Crystals that contain selenium: volume per atom and minimum direct gap

Calculated with HSE06+D3 in VASP, the volume per atom and minimum direct gap of 12 crystals that contain selenium are collected in the table below. The mean atomic mass is not a calculated result but follows from the formula.

```
crystal             mean atomic mass (u)  volume per atom (Å³)  minimum direct gap (eV)
H27SeC17 (P-1)                         7                   8.4                    3.470
H6SeC8 (P2_1)                         12                  11.1                    3.243
SeC (Pnma)                            45                  32.9                    4.237
Ga2SeS (Cm)                           63                  24.7                    2.713
Al2TeSe (P-6m2)                       65                  28.4                    2.119
GaSe (R-3m)                           74                  25.2                    1.760
Al2Cd2Se5 (P-3m1)                     75                  24.5                    1.346
Ga2TeSe (P-6m2)                       87                  27.8                    1.022
Zr3HfSe12 (Cm)                        87                  24.1                    1.391
ZrSn3Se8 (P-3m1)                      90                  26.5                    1.016
Bi6Te3Se4S2 (C2/m)                   134                  30.4                    1.547
Bi6Te3Se4S2 (Cm)                     134                  30.4                    1.571
```

Crystals with a higher mean atomic mass mostly have a smaller minimum direct gap. The tendency does not hold for Bi6Te3Se4S2 (C2/m) and Ga2TeSe. Of the two, Bi6Te3Se4S2 (C2/m) has the higher mean atomic mass (134 u against 87 u), while its minimum direct gap is larger: 1.547 eV against 1.022 eV. Likewise, Bi6Te3Se4S2 (Cm) has a higher mean atomic mass than Al2Cd2Se5 (134 u and 75 u, respectively), but the minimum direct gap of Bi6Te3Se4S2 (Cm) is larger, at 1.571 eV against 1.346 eV. Among these crystals, SeC has the largest minimum direct gap, at 4.237 eV, while ZrSn3Se8 has the smallest, at 1.016 eV. On average, the minimum direct gap is 3.650 eV for the 3 crystals that contain carbon and 1.609 eV for the rest.